Tabulated are calculated density of states near the Fermi level, formation energy and density (TPSS, VASP) for 8 crystals that contain iridium.

| crystal | DOS within 0.2 eV of the Fermi level (states/eV per atom) | formation energy (eV/atom) | density (g/cm³) |
|---|---|---|---|
| IrPb (P6/mmm) | 0.4 | 0.352 | 15.3 |
| TaIrSi2 (Pmc2_1) | 0.3 | −0.327 | 12.3 |
| CoIrSi2 (P4/mmm) | 0.7 | −0.428 | 10.8 |
| Sr2TiIrO6 (P4/mmm) | 0.4 | −2.429 | 6.9 |
| InIrAs (half-Heusler) | 0.5 | −0.010 | 10.6 |
| IrRu (CsCl type) | 1.5 | 0.605 | 16.7 |
| InIrBi (half-Heusler) | 0.5 | 0.005 | 12.2 |
| RbIrS2 (R-3m) | 0.3 | −0.329 | 5.6 |

Density and formation energy tend to increase together across the table. The trend does not hold for TaIrSi2 and InIrAs: with a higher density (12.3 g/cm³ against 10.6 g/cm³), TaIrSi2 has a lower formation energy (−0.327 eV/atom against −0.010 eV/atom). IrRu has the highest density (16.7 g/cm³), RbIrS2 the lowest (5.6 g/cm³).